For 10 crystals of space group Pmm2, we calculated the Fermi velocities with PBEsol, using GPAW 26.7.0, and the results are collected in the table below. The mean atomic mass listed here is fixed by the formula and is therefore not an outcome of the calculations.

\begin{tabular}{lrr}
\hline
crystal & mean atomic mass (u) & mean Fermi velocity (×10⁵ m/s) \\
\hline
ZnIn2Pd & 100.36 & 8.617 \\
Ti2AuPd & 99.78 & 2.614 \\
MnCoNiPt & 91.91 & 2.242 \\
Ti2AgPd & 77.51 & 2.524 \\
AlInSbP & 73.63 & 9.431 \\
ScGa2Mo & 70.09 & 3.124 \\
Ti2CuPd & 66.42 & 2.502 \\
TiTaCN & 63.71 & 2.622 \\
HfSiC2 & 57.65 & 5.905 \\
AlNi2Cu & 51.98 & 3.940 \\
\hline
\end{tabular}

Across these crystals, knowing the Fermi velocity says little about the mean atomic mass. The Fermi velocity ranges from 2.242 ×10⁵ m/s for MnCoNiPt up to 9.431 ×10⁵ m/s for AlInSbP.

These results do not indicate whether each crystal can be made in practice, and some of the structures exist only on paper.